# Computed values of minimum direct gaps for crystals that contain antimony

The table below lists the minimum direct gaps of 12 crystals that contain antimony, as calculated with r2SCAN in GPAW. Unlike the other columns, the mean atomic mass is obtained from the formula alone and was not calculated.

| crystal | mean atomic mass (u) | minimum direct gap (eV) |
|---|---|---|
| BSbO4 (P3_121) | 33 | 3.25 |
| K2AgSbF6 (Fm-3m) | 42 | 3.17 |
| TiNbSbO6 (P-1) | 40 | 2.55 |
| K2CuSbCl6 (Fm-3m) | 48 | 1.93 |
| Rb2CuSbCl6 (Fm-3m) | 57 | 1.89 |
| AgSbS2 (R3m) | 73 | 1.61 |
| Al4SbAs2P (I-42m) | 51 | 1.55 |
| CdSb2 (Pna2_1) | 119 | 0.90 |
| CsSb (P2_12_12_1) | 127 | 0.80 |
| BaCdSbF (P4/nmm) | 98 | 0.58 |
| AlIn3Sb4 (Amm2) | 107 | 0.45 |
| Ga2InSb2P (I-4m2) | 88 | 0.30 |

Of the crystals listed, BSbO4 has the largest minimum direct gap (3.25 eV), while Ga2InSb2P has the smallest minimum direct gap (0.30 eV). If the crystals are compared pairwise, the one with the larger minimum direct gap mostly has the lower mean atomic mass. Exceptions do occur. For CdSb2, a minimum direct gap of 0.90 eV is found together with a mean atomic mass of 119 u, and for Ga2InSb2P, a minimum direct gap of 0.30 eV together with a mean atomic mass of 88 u. Thus CdSb2 has the larger minimum direct gap, but its mean atomic mass is higher. A second departure from the trend is seen for CsSb and AlIn3Sb4. Here the larger minimum direct gap is held by CsSb, at 0.80 eV as opposed to 0.45 eV, whereas its mean atomic mass of 127 u is higher than the value of 107 u calculated for AlIn3Sb4.